Here we collect 19 crystals of space group P4/mmm that contain silver and their bulk modulus and elastic constant C33. Every value was calculated with MACE-MPA-0, using MACE.

```
crystal,bulk modulus (GPa),C33 (GPa)
LaTi2AgO6,193.25,311
InAgPt6,181.61,228
LaHf2AgO6,181.16,329
Co2AgMo,179.00,266
ZnAgPt2,152.83,189
AlCo2Ag,136.09,152
InNi2Ag,119.95,131
Cu5Ag,119.64,132
TiAl2Ag,118.73,172
V3Zn8Ag,114.58,150
Mn2NiAg,113.80,135
MnAl2Ag,110.85,115
MnCuAg2,97.05,112
Al3Ag,88.14,126
BaYAg2O5,86.06,61
LiAgO,77.98,319
Al4CuAg,73.13,74
LiAlAg2,63.42,82
LiAgBrCl,31.59,47
```

The highest elastic constant C33 in the table belongs to LaHf2AgO6 (329 GPa), the lowest elastic constant C33 to LiAgBrCl (47 GPa). On the whole, the bulk modulus and the elastic constant C33 go up together: a higher bulk modulus tends to come with a higher elastic constant C33. InNi2Ag and LiAgO go the other way. Although the bulk modulus of InNi2Ag (119.95 GPa) is higher than that of LiAgO (77.98 GPa), the elastic constant C33 of InNi2Ag (131 GPa) is lower than that of LiAgO (319 GPa). The 4 crystals that contain oxygen have a mean elastic constant C33 of 255 GPa, the others one of 141 GPa.